## Computed elastic constant C11 and bulk modulus for a set of crystals that contain caesium

The table lists the elastic constant C11 and bulk modulus of 10 crystals that contain caesium, calculated with PBE in SIESTA 5.4.2.

```
crystal	structure	C11 (GPa)	bulk modulus (GPa)
Cs2ScInBr6	Fm-3m	43.5	20.38
Cs2InBiBr6	Fm-3m	47.2	20.06
Cs2GaTlF6	Fm-3m	73.0	39.05
Cs2MoCl6	Fm-3m	16.4	11.73
CsBr	CsCl type	33.5	17.74
Cs2TeI6	Fm-3m	19.5	13.64
Cs2PtCl6	Fm-3m	26.4	16.84
CsGaF4	I-4m2	26.0	14.77
Cs2InSbBr6	Fm-3m	46.4	19.52
Cs2PtI6	Fm-3m	19.4	13.73
```

Where the elastic constant C11 is higher, the bulk modulus is mostly higher too. Cs2InBiBr6 and Cs2ScInBr6 depart from this. Cs2InBiBr6 has the higher elastic constant C11 (47.2 GPa against 43.5 GPa), yet its bulk modulus is lower (20.06 GPa against 20.38 GPa). Cs2GaTlF6 shows the highest bulk modulus of the set, 39.05 GPa, and Cs2MoCl6 the lowest, 11.73 GPa.

Some of these crystals exist only on paper. Calculations of this kind do not show which of them can be made.